The surface energy and mean nearest-neighbour distance of 9 films with (100) faces were computed in UPET at the PET-OMAD-S level and are listed here.

| crystal | crystal structure | film | surface energy (J/m²) | mean nearest-neighbour distance (Å) |
|---|---|---|---|---|
| Te(100) | Cmmm | 11.3 Å | 0.32 | 3.038 |
| Cd2Pb3Te5(100) | C2/m | 12.8 Å | 0.35 | 2.925 |
| YAgTe2(100) | P-42_1m | 17.3 Å | 0.48 | 2.843 |
| SrCu2Sb2(100) | P4/nmm | 4.5 Å | 0.60 | 2.656 |
| TiTaSi4(100) | C2/m | 20.4 Å | 1.45 | 2.509 |
| Al3BiAs2(100) | I-4m2 | 6.2 Å | 0.62 | 2.506 |
| NiPdGe(100) | P4/nmm | 3.6 Å | 1.63 | 2.411 |
| ZrHf5N6(100) | C2/m | 9.7 Å | 2.82 | 2.181 |
| Sc4AlN5(100) | C2/m | 4.5 Å | 3.49 | 1.972 |

Of all entries, Sc4AlN5(100) reaches the highest surface energy (3.49 J/m²) and Te(100) the lowest (0.32 J/m²). Where the surface energy is higher, the mean nearest-neighbour distance is usually smaller. Compare TiTaSi4(100) with Al3BiAs2(100): the surface energy is 1.45 J/m² against 0.62 J/m², while the mean nearest-neighbour distance is 2.509 Å against 2.506 Å, so TiTaSi4(100) has the larger mean nearest-neighbour distance despite the higher surface energy. Of the crystals listed, 3 contain tellurium. Their mean surface energy is 0.38 J/m², while that of the others is 1.77 J/m².